This entry records the band gaps of 11 crystals that contain selenium. The values came from r2SCAN calculations run in VASP 6.6.1. Geometry: relaxed with PBE+D3(BJ) prior to the calculations recorded here. The mean atomic mass in the table was not calculated in these runs. It follows from the formula.

\begin{tabular}{lrr}
\hline
crystal & band gap (eV) & mean atomic mass (u) \\
\hline
Ti2VSe2S4 (P3m1) & 0.000 & 48 \\
Al4Te2SeS (P3m1) & 1.222 & 59 \\
TiSn4Se2S8 (P3m1) & 0.405 & 62 \\
Sc4Te4SeS (C2/m) & 0.000 & 80 \\
TaNbSe3S (P3m1) & 0.000 & 90 \\
W5Se4S6 (Cm) & 1.028 & 95 \\
WMoSe4 (C2/m) & 0.914 & 99 \\
PdTeSe (P3m1) & 0.000 & 104 \\
WSe3 (P4/ncc) & 0.465 & 105 \\
ZrPt3Se8 (P2/m) & 0.000 & 109 \\
W3MoTe4Se4 (Pmm2) & 0.804 & 123 \\
\hline
\end{tabular}

The mean atomic mass and the band gap did not follow each other in any clear way here.